## A comparison of crystals that contain tantalum by maximum atomic spin moments

For this report I calculated the maximum atomic spin moments of 9 crystals that contain tantalum with HSE03, using VASP 6.6.1, and the results are collected in the table. The atomic positions and cell shapes come from a relaxation that I had done before with PBEsol. The mean atomic mass in the table is not a result of my calculations. It follows directly from the formula of each crystal. Not all of these crystals are necessarily possible to make, and calculations like mine cannot show which are. Some exist only on paper.

| crystal | mean atomic mass (u) | max. spin moment of an atom (μB) |
|---|---|---|
| Ti2TaNbO8 (C2/m) | 41.5 | 0.78 |
| TaNbV2O8 (Pmm2) | 42.0 | 1.78 |
| TaNbCr2O8 (Imm2) | 42.2 | 2.88 |
| HfTi2TaO8 (Cmmm) | 48.6 | 0.45 |
| TaVO4 (Pmma) | 49.3 | 1.79 |
| TaCrO4 (I4_1md) | 49.5 | 2.88 |
| Ba2TaRuO6 (P4/mmm) | 65.3 | 0.82 |
| TaRuPb2O6 (Pmm2) | 79.2 | 0.77 |
| PrTaTe (P4/nmm) | 149.8 | 1.90 |

As far as this table shows, the mean atomic mass does not follow the maximum atomic spin moment in any obvious way.